## Calculated transverse speed of sound, Young's modulus and density for crystals of space group P1

The table covers 10 crystals of space group P1. For each one it lists the transverse speed of sound, Young's modulus and density, as calculated in VASP with PBEsol.

| crystal | transverse speed of sound (km/s) | Young's modulus (GPa) | density (g/cm³) |
|---|---|---|---|
| In4Te3S3 | 1.6 | 32.1 | 5.08 |
| GeO2 | 1.7 | 23.9 | 2.96 |
| SiGeSnO6 | 2.1 | 44.0 | 4.04 |
| Cd2GeSnAsP3 | 2.5 | 80.9 | 4.99 |
| Ta2SbAsO8 | 2.7 | 127.2 | 7.30 |
| Be2SiSnSb2As2 | 2.9 | 101.4 | 5.04 |
| Ti3GeN4O2 | 3.1 | 81.8 | 3.19 |
| TiGe3N4O2 | 3.4 | 118.2 | 4.02 |
| Mg2AsP7 | 3.5 | 88.7 | 2.86 |
| BPS3O | 3.7 | 83.8 | 2.54 |

If we sort the table by transverse speed of sound, BPS3O comes out on top with 3.7 km/s and In4Te3S3 at the bottom with 1.6 km/s. On the whole, Young's modulus and transverse speed of sound move in the same direction here. Crystals with a higher Young's modulus mostly show a higher transverse speed of sound. Ta2SbAsO8 and BPS3O run against this: Ta2SbAsO8 has the higher Young's modulus (127.2 GPa against 83.8 GPa), yet its transverse speed of sound is lower (2.7 km/s against 3.7 km/s). Among the crystals that contain phosphorus, of which there are 3, the transverse speed of sound averages 3.2 km/s. The rest of the table averages 2.5 km/s.